Calculated elastic constant C11 and elastic constant C33 of crystals that contain tungsten

For 12 crystals that contain tungsten, the elastic constant C11 and elastic constant C33 were calculated with PET-OMAD-S using UPET 0.3.1. The results are given in the table below.

| crystal | C11 (GPa) | C33 (GPa) |
|---|---|---|
| CrWO6 (P4/nmm) | 231.88 | 22.78 |
| InWO2 (R-3m) | 151.53 | 71.47 |
| AlWCO (P3m1) | 239.40 | 252.87 |
| TaAl7Rh3W (P312) | 253.37 | 287.27 |
| Ta3Al2W3 (R32) | 322.52 | 305.11 |
| Ni4W (I4/m) | 343.17 | 322.81 |
| Nb3WMo3 (R3m) | 292.90 | 364.48 |
| TaWN (P3m1) | 410.14 | 438.83 |
| TiWCN (R3m) | 495.13 | 481.16 |
| TaWMoN3 (P-6m2) | 534.23 | 620.60 |
| WMo3N4 (P-3m1) | 539.07 | 668.14 |
| WMo3N4 (P-6m2) | 560.02 | 678.61 |

The elastic constant C11 was highest for WMo3N4 (P-6m2) (560.02 GPa) and lowest for InWO2 (151.53 GPa). When the crystals were compared pairwise, the one with the higher elastic constant C11 usually also had the higher elastic constant C33. An exception was CrWO6, whose elastic constant C11 of 231.88 GPa exceeded the 151.53 GPa of InWO2, while its elastic constant C33 of 22.78 GPa was lower than the 71.47 GPa of InWO2. Whether all of these crystals can actually be made was not addressed by the calculations, and some of them exist only on paper.